We report here the elastic constant C11, elastic constant C12, formation energy and c-axis Drude plasma energy of 8 crystals of space group R32. Each value comes from a PBEsol calculation run in the unnamed code.

```
crystal	C11 (GPa)	C12 (GPa)	formation energy (eV/atom)	c-axis Drude plasma energy (eV)
IrRu5	639.30	211	-0.04	8.571
In5Sn	56.53	50	0.01	8.463
InAg5	156.23	104	-0.05	7.871
VW2N3	706.65	200	-0.73	6.763
VMo2N3	677.38	189	-0.82	6.696
PtRu5	609.14	201	0.00	6.640
Al5Mo	223.15	57	-0.24	4.379
InPd5	269.41	155	-0.30	3.543
```

When the crystals are compared pairwise, the one with the higher elastic constant C12 mostly has the higher elastic constant C11 too. An exception is found in IrRu5 and VW2N3. The elastic constant C12 is 211 GPa for IrRu5 and 200 GPa for VW2N3, so IrRu5 has the higher elastic constant C12, while its elastic constant C11, 639.30 GPa, is lower than that of VW2N3, 706.65 GPa. At the upper end of the elastic constant C12 column stands IrRu5 with 211 GPa. At the lower end stands In5Sn with 50 GPa.